The 11 crystals of two elements below are listed with their density of states near the Fermi level and formation energy, computed by PBE in GPAW. Unlike the other columns, the mean atomic mass requires no calculation beyond the formula.

```json
[
  {"crystal": "MgO2 (fluorite)", "DOS within 0.2 eV of the Fermi level (states/eV per atom)": 1.132, "mean atomic mass (u)": 18.8, "formation energy (eV/atom)": -1.03},
  {"crystal": "CoSi2 (CdI2 type)", "DOS within 0.2 eV of the Fermi level (states/eV per atom)": 0.574, "mean atomic mass (u)": 38.4, "formation energy (eV/atom)": -0.16},
  {"crystal": "TaMo (P4/nmm)", "DOS within 0.2 eV of the Fermi level (states/eV per atom)": 0.606, "mean atomic mass (u)": 138.4, "formation energy (eV/atom)": -0.13},
  {"crystal": "Ta2W (P4/mmm)", "DOS within 0.2 eV of the Fermi level (states/eV per atom)": 0.927, "mean atomic mass (u)": 181.9, "formation energy (eV/atom)": -0.06},
  {"crystal": "Al3Ag2 (C2/m)", "DOS within 0.2 eV of the Fermi level (states/eV per atom)": 0.299, "mean atomic mass (u)": 59.3, "formation energy (eV/atom)": -0.01},
  {"crystal": "Na2Zn (I4/mcm)", "DOS within 0.2 eV of the Fermi level (states/eV per atom)": 0.422, "mean atomic mass (u)": 37.1, "formation energy (eV/atom)": 0.03},
  {"crystal": "TiCu (C2/m)", "DOS within 0.2 eV of the Fermi level (states/eV per atom)": 1.240, "mean atomic mass (u)": 55.7, "formation energy (eV/atom)": 0.03},
  {"crystal": "Co4Ir (C2/m)", "DOS within 0.2 eV of the Fermi level (states/eV per atom)": 1.407, "mean atomic mass (u)": 85.6, "formation energy (eV/atom)": 0.05},
  {"crystal": "Ag4Bi (Ccce)", "DOS within 0.2 eV of the Fermi level (states/eV per atom)": 0.325, "mean atomic mass (u)": 128.1, "formation energy (eV/atom)": 0.12},
  {"crystal": "Mo2P (I4_1/amd)", "DOS within 0.2 eV of the Fermi level (states/eV per atom)": 1.375, "mean atomic mass (u)": 74.3, "formation energy (eV/atom)": 0.16},
  {"crystal": "Si5C3 (Pm)", "DOS within 0.2 eV of the Fermi level (states/eV per atom)": 0.136, "mean atomic mass (u)": 22.1, "formation energy (eV/atom)": 0.27}
]
```

No trend linking mean atomic mass to density of states near the Fermi level is evident in the data. The density of states near the Fermi level ranges from 0.136 states/eV per atom for Si5C3 to 1.407 states/eV per atom for Co4Ir.